The following table collects calculated maximum gap near the Fermi level and substitution energy for 16 aluminium-doped crystals. We obtain them with LDA in VASP.

| crystal | crystal structure | defect | max. gap near the Fermi level (eV) | substitution energy (eV) |
|---|---|---|---|---|
| La2Si3O9 | P6_3/m | Al-doped, cell of 28 atoms | 4.447 | 2.5 |
| Sc3In2N5 | Immm | Al-doped, cell of 30 atoms | 1.046 | 2.2 |
| LuScO3 | P3m1 | Al-doped, cell of 30 atoms | 3.740 | 2.0 |
| HfNiSn | half-Heusler | Al-doped, cell of 24 atoms | 0.443 | 0.9 |
| Si3Ge | P3m1 | Al-doped, cell of 36 atoms | 0.249 | 0.6 |
| SiGe | I-4m2 | Al-doped, cell of 30 atoms | 0.336 | 0.6 |
| Si4Ge5Sn | I-4 | Al-doped, cell of 30 atoms | 0.393 | 0.4 |
| Ga4AsP3 | P-4m2 | Al-doped, cell of 32 atoms | 1.245 | −0.3 |
| SrLi2GeS4 | I-42m | Al-doped, +0.8% biaxial strain in the (001) plane, cell of 32 atoms | 2.063 | −0.3 |
| GeSe | – | Al-doped, sheet, cell of 32 atoms | 0.379 | −0.5 |
| GaIn3N4 | Pm | Al-doped, cell of 32 atoms | 0.232 | −1.8 |
| GaN | Cmc2_1 | Al-doped, +1.2% biaxial strain in the (11-20) plane, cell of 32 atoms | 2.004 | −1.8 |
| GeO2 | P4_2/mnm | Al-doped, cell of 24 atoms | 2.284 | −2.0 |
| Ge3Sn3N8 | Pm | Al-doped, cell of 28 atoms | 1.297 | −2.2 |
| Mg2ZnO3 | P3m1 | Al-doped, cell of 36 atoms | 1.668 | −2.4 |
| MgZn5O6 | R3 | Al-doped, cell of 48 atoms | 1.199 | −3.0 |

Of all entries, Al-doped La2Si3O9 has the highest substitution energy, at 2.5 eV, and Al-doped MgZn5O6 the lowest substitution energy, at −3.0 eV. Across the table, the maximum gap near the Fermi level and the substitution energy vary without any evident connection.

All defects here carry no charge, and their energies assume that atoms are exchanged with the pure elements.